What follows is a table of Fermi velocity and density of states near the Fermi level for 10 crystals that contain nitrogen, computed with rSCAN in GPAW. Before these runs, all structures were relaxed with r2SCAN. The column for mean atomic mass doesn't depend on the calculations at all, only on the formula.

| crystal | structure | mean atomic mass (u) | mean Fermi velocity (×10⁵ m/s) | DOS within 0.2 eV of the Fermi level (states/eV per atom) |
|---|---|---|---|---|
| MoN | zinc blende | 55 | 3.7 | 1.07 |
| ZrVN2 | R-3m | 43 | 4.3 | 0.49 |
| CoN | zinc blende | 36 | 5.0 | 0.72 |
| ZnSiN2 | P-6m2 | 30 | 5.2 | 0.26 |
| MoN | WC type | 55 | 6.4 | 0.54 |
| ZrTiN2 | R-3m | 42 | 6.8 | 0.39 |
| TiN | rock salt | 31 | 7.3 | 0.41 |
| ZrNbCN | P4/mmm | 53 | 8.1 | 0.36 |
| ZrNbN2 | R-3m | 53 | 8.4 | 0.35 |
| HfNbCN | P4/mmm | 74 | 8.5 | 0.34 |

Of all entries, HfNbCN shows the highest Fermi velocity, 8.5 ×10⁵ m/s, and MoN (zinc blende) the lowest, 3.7 ×10⁵ m/s. Mostly, the crystals with a higher Fermi velocity show a lower density of states near the Fermi level. Not every crystal follows the trend. For TiN the Fermi velocity is 7.3 ×10⁵ m/s, higher than the 5.2 ×10⁵ m/s of ZnSiN2, and still its density of states near the Fermi level (0.41 states/eV per atom) is higher than that of ZnSiN2 (0.26 states/eV per atom). Averaged over the 3 crystals that contain niobium, the Fermi velocity is 8.3 ×10⁵ m/s, compared with 5.5 ×10⁵ m/s for the rest.